**Crystals that contain chromium and their degree of spin polarisation near the Fermi level and maximum atomic spin moment**

This page gathers degree of spin polarisation near the Fermi level and maximum atomic spin moment for 18 crystals that contain chromium. None of these numbers are measured. They come from r2SCAN calculations run in VASP 6.6.1. Before running these calculations, we relaxed all structures with PBEsol.

| crystal | structure | degree of spin polarisation (%) | max. spin moment of an atom (μB) |
|---|---|---|---|
| CrAlFe2 | Heusler | 100 | 1.535 |
| Nb2Cr2C3 | I4/mmm | 22 | 1.957 |
| CaY2CrO6 | R-3 | 100 | 2.061 |
| ScCrInC | P-6m2 | 10 | 2.352 |
| RbCrCuN2 | P-4m2 | 100 | 2.407 |
| TaCrN2 | I4mm | 19 | 2.475 |
| NbCrS4 | Cmmm | 59 | 2.685 |
| Hf2TiCrN4 | Pmm2 | 1 | 2.740 |
| NbCrO4 | Cmmm | 99 | 2.791 |
| ScCrH2 | Pmmm | 7 | 2.865 |
| CrSb2 | Pnnm | 33 | 3.156 |
| CrNiAs | P-62m | 5 | 3.333 |
| CrPb2TeSe2 | P3m1 | 3 | 3.376 |
| CrFeRh4Ge2 | R-3m | 13 | 3.408 |
| CrFeTe2 | P-3m1 | 77 | 3.452 |
| CrCdTeS | P3m1 | 36 | 3.618 |
| CrSe | NiAs type | 38 | 3.647 |
| KCrBr3 | cubic perovskite | 100 | 3.824 |

CrAlFe2 and NbCrO4 almost match in degree of spin polarisation near the Fermi level, at 100 % and 99 %, but differ clearly in maximum atomic spin moment, at 1.535 μB and 2.791 μB. Sorting by degree of spin polarisation near the Fermi level does not bring any clear order into maximum atomic spin moment for this set. These results say nothing about whether each crystal can be made. A few of them exist only on paper.